Maximum shift of a host atom and outward shift of the neighbours for a set of point defects in crystals that contain sulfur

Here are 8 point defects in crystals that contain sulfur with their maximum shift of a host atom and outward shift of the neighbours. None of these numbers were measured. They come from AM05 calculations run in SIESTA.

| crystal | crystal structure | defect | max. shift of a host atom (Å) | mean outward shift of neighbours (Å) |
|---|---|---|---|---|
| BaPbSO6 | F-43m | Ba vacancy, cell of 35 atoms | 0.52 | 0.2 |
| Rb2S | antifluorite | Rb vacancy, cell of 23 atoms | 0.24 | 0.1 |
| Al3S4 | Fd-3m | Al vacancy (4-fold site), cell of 55 atoms | 0.09 | 0.0 |
| CdPbSeS | R3m | S-on-Pb antisite, cell of 28 atoms | 0.44 | 0.0 |
| SnS2 | – | S-on-Sn antisite, sheet, cell of 36 atoms | 0.13 | -0.1 |
| Bi3SbS6 | – | S vacancy (site 3 of 6), sheet, cell of 29 atoms | 0.23 | -0.2 |
| Mg4CdS5 | R3m | S vacancy (site 4 of 5), cell of 29 atoms | 0.73 | -0.3 |
| CdS | zinc blende | S vacancy, cell of 31 atoms | 0.47 | -0.5 |

The Ba vacancy in BaPbSO6 has the largest outward shift of the neighbours in the table, at 0.2 Å. The S vacancy in CdS has the smallest, at -0.5 Å. The maximum shift of a host atom and the outward shift of the neighbours show no clear link in this table. 3 crystals in the table contain cadmium. Their mean outward shift of the neighbours is -0.3 Å. For the rest, it is 0.0 Å.